# Maximum shift of a host atom and defect formation energy of oxygen interstitials

SevenNet 0.13.0 was used with SevenNet-0 for all entries. The table holds maximum shift of a host atom and defect formation energy. It covers 11 oxygen interstitials.

\begin{tabular}{lrrrr}
\hline
crystal & crystal structure & defect & max. shift of a host atom (Å) & defect formation energy (eV) \\
\hline
TaN & P-62m & O interstitial, cell of 37 atoms & 0.10 & -2.14 \\
Al5Ga3As8 & P3m1 & O interstitial, cell of 49 atoms & 0.46 & -1.23 \\
KLiTe & P4/nmm & O interstitial, −1\% biaxial strain in the (001) plane, cell of 25 atoms & 0.48 & -1.14 \\
Ga2CuAgSe4 & I-4 & O interstitial, cell of 33 atoms & 0.45 & -0.27 \\
ZrC & rock salt & O interstitial, cell of 33 atoms & 0.29 & 0.07 \\
ZnS & R3m & O interstitial, cell of 25 atoms & 0.54 & 0.21 \\
KCl & rock salt & O interstitial, cell of 33 atoms & 0.56 & 1.17 \\
ZrHfO4 & I4\_1/a & O interstitial, cell of 25 atoms & 0.78 & 1.92 \\
SnO2 & P4\_2/mnm & O interstitial, cell of 25 atoms & 0.74 & 2.33 \\
GeO2 & Pbcn & O interstitial, cell of 25 atoms & 0.52 & 3.23 \\
ReB2 & P6\_3/mmc & O interstitial, cell of 55 atoms & 0.55 & 3.39 \\
\hline
\end{tabular}

The defect formation energy and the maximum shift of a host atom tend to rise together. A higher defect formation energy usually comes with a larger maximum shift of a host atom. Some crystals may not follow. Not every pair fits. The O interstitial in GeO2 has the higher defect formation energy, 3.23 eV compared with 1.17 eV for the O interstitial in KCl. Its maximum shift of a host atom, 0.52 Å, is smaller than the 0.56 Å of the O interstitial in KCl. The O interstitial in ZrHfO4 has the largest maximum shift of a host atom in the table, at 0.78 Å. The O interstitial in TaN has the smallest, at 0.10 Å. The defect energies are for neutral defects. The reference for exchanged atoms is the pure elements.